Below, the minimum direct gaps are listed for 11 crystals of three elements. These values were obtained from calculations with PBEsol in CP2K 2026.2. Before these calculations, the structures were relaxed with r2SCAN. Unlike the other columns, the mean atomic mass follows from the formula and not from the calculations.

| crystal | minimum direct gap (eV) | mean atomic mass (u) |
|---|---|---|
| Rb2Pd3Se4 (Fddd) | 0.916 | 89.6 |
| LaLuO3 (Pnma) | 4.447 | 72.4 |
| Rb3BrO (Pm-3m) | 0.264 | 70.5 |
| Ag3SnP7 (P2_1/m) | 0.598 | 59.9 |
| Li2Ta4O11 (R-3c) | 3.646 | 53.7 |
| HfGeO4 (P2_1/c) | 2.542 | 52.5 |
| MgHfO3 (R-3) | 5.125 | 50.2 |
| LuAlO3 (R-3c) | 3.218 | 50.0 |
| MgNb2S4 (Pnnm) | 0.893 | 48.3 |
| BaZnF4 (Cmc2_1) | 4.431 | 46.5 |
| Y5Al3N8 (C2/m) | 0.965 | 39.8 |

No clear tendency is found when the minimum direct gap is compared with the mean atomic mass in this set. The 6 crystals that contain oxygen have a mean minimum direct gap of 3.207 eV, and the others one of 1.561 eV.